I ran LDA calculations in the unnamed code for 6 crystals of space group Pm that contain chlorine and collected their lattice parameter b, band gap and density in the table below.

```
crystal   b (Å)  band gap (eV)  density (g/cm³)
Sr4ICl7   4.369          4.040            4.047
Ba4ICl7   4.629          3.891            4.535
Ba4I5Cl3  4.952          3.330            5.144
Pb4ICl7   4.447          2.936            6.568
Ba4I7Cl   5.018          2.882            5.518
Hg4ICl7   3.806          0.593            6.316
```

I get the highest density for Pb4ICl7, at 6.568 g/cm³, and the lowest density for Sr4ICl7, at 4.047 g/cm³. On the whole, the band gap is smaller where the density is higher. I note Pb4ICl7 against Ba4I7Cl as an exception: the density is 6.568 g/cm³ vs. 5.518 g/cm³, so the density of Pb4ICl7 is higher, while its band gap, 2.936 eV, is larger than the 2.882 eV I get for Ba4I7Cl.